Band gap, density and mean nearest-neighbour distance for a set of crystals of space group R3

Using PBEsol in VASP, we obtain the band gap, density and mean nearest-neighbour distance of 6 crystals of space group R3. The table below lists the results.

```
crystal,band gap (eV),density (g/cm³),mean nearest-neighbour distance (Å)
Si3C,0.487,2.755,1.943
MgTiAs2S6,0.981,3.341,2.370
V3Al3N8,0.253,3.612,1.777
V3Al3As8,0.000,4.062,2.445
NaAgBi2O6,0.000,7.419,2.167
Fe3RuC4,0.203,7.517,1.884
```

Crystals with a larger band gap tend to have a lower density, though the relation is not strict. An exception is Fe3RuC4: its band gap of 0.203 eV is larger than that of V3Al3As8 (0.000 eV), while its density of 7.517 g/cm³ is higher than that of V3Al3As8 (4.062 g/cm³).